Mean nearest-neighbour distance, density, maximum zone-centre phonon frequency without LO shift and minimum optical phonon frequency of crystals of space group Fmmm

Using MACE 0.3.16 at the MACE-MPA-0 level, we obtained the mean nearest-neighbour distance, density, maximum zone-centre phonon frequency without LO shift and minimum optical phonon frequency of 15 crystals of space group Fmmm, as listed below.

| crystal | mean nearest-neighbour distance (Å) | density (g/cm³) | max. phonon at Γ, no LO shift (cm⁻¹) | min. optical phonon at Γ (cm⁻¹) |
|---|---|---|---|---|
| CsSnPbCl5 | 2.83 | 3.95 | 235.74 | −60 |
| Ti4Si3Ge | 2.61 | 4.85 | 376.67 | −78 |
| In2TeS | 2.86 | 5.18 | 305.04 | −29 |
| BaCo2CN | 2.07 | 5.45 | 682.61 | −27 |
| GaInTeSe | 2.74 | 5.49 | 239.35 | −42 |
| GaTlTeSe | 2.76 | 6.50 | 233.42 | −27 |
| TiTaN2O | 2.03 | 7.79 | 978.73 | −320 |
| CoNiB | 2.12 | 8.19 | 510.82 | 124 |
| W2MoSi6 | 2.61 | 8.62 | 396.81 | 118 |
| AlCuPt | 2.49 | 9.79 | 347.47 | 39 |
| TiW2 | 2.73 | 14.28 | 239.18 | 115 |
| Ta4V | 2.74 | 14.79 | 209.21 | 49 |
| FeNi8Pt7 | 2.60 | 14.85 | 240.92 | 61 |
| NbW2 | 2.75 | 15.25 | 221.00 | 117 |
| TaW2 | 2.75 | 18.11 | 183.75 | 116 |

- Among the crystals listed, the highest density is found for TaW2, at 18.11 g/cm³, while CsSnPbCl5 has the lowest, at 3.95 g/cm³.
- With few exceptions, the density is higher where the minimum optical phonon frequency is higher.
- Exceptions do occur. CoNiB has a higher minimum optical phonon frequency than FeNi8Pt7 (124 cm⁻¹ against 61 cm⁻¹), yet its density is lower (8.19 g/cm³ against 14.85 g/cm³).
- The 4 crystals that contain tungsten have a mean density of 14.06 g/cm³, compared with 7.89 g/cm³ for the rest.
- Similar minimum optical phonon frequencies do not guarantee similar densities: W2MoSi6 and TaW2 have minimum optical phonon frequencies of 118 cm⁻¹ and 116 cm⁻¹ but densities of 8.62 g/cm³ and 18.11 g/cm³.

In the phonon frequencies listed in the table, negative values denote imaginary frequencies, which indicate that the structure is not stable in this form.